Here we gather the calculated volume per atom, formation energy and band gap of 9 crystals that contain sulfur. Every value was obtained with PBE+rVV10L using VASP 6.6.1.

```
crystal     structure  volume per atom (Å³)  formation energy (eV/atom)  band gap (eV)
ReTeS          P6_3mc                20.817                     −0.0584           0.00
Bi2SbS3          P3m1                26.967                     −0.3109           0.00
Sn2SeS         P2_1/m                25.732                     −0.5098           0.56
Zn6Te3SeS2       P31m                24.867                     −0.5380           0.29
ReWS4           P-6m2                18.093                     −0.6013           0.00
TiSn2S6         P-3m1                22.276                     −0.7473           0.52
W2SeS3           P3m1                18.912                     −0.7984           1.01
Li2TiCu2S4      I-42m                18.061                     −0.9528           1.44
Li4TiS4         I-42m                20.229                     −1.3655           2.37
```

The 3 crystals that contain titanium have a mean band gap of 1.44 eV, compared with 0.31 eV for the remaining ones. A general trend links the two properties, in that a higher formation energy usually comes with a smaller band gap. Sn2SeS and ReWS4 run against this tendency. Sn2SeS has the higher formation energy (−0.5098 eV/atom against −0.6013 eV/atom), while its band gap of 0.56 eV is larger than the 0.00 eV of ReWS4.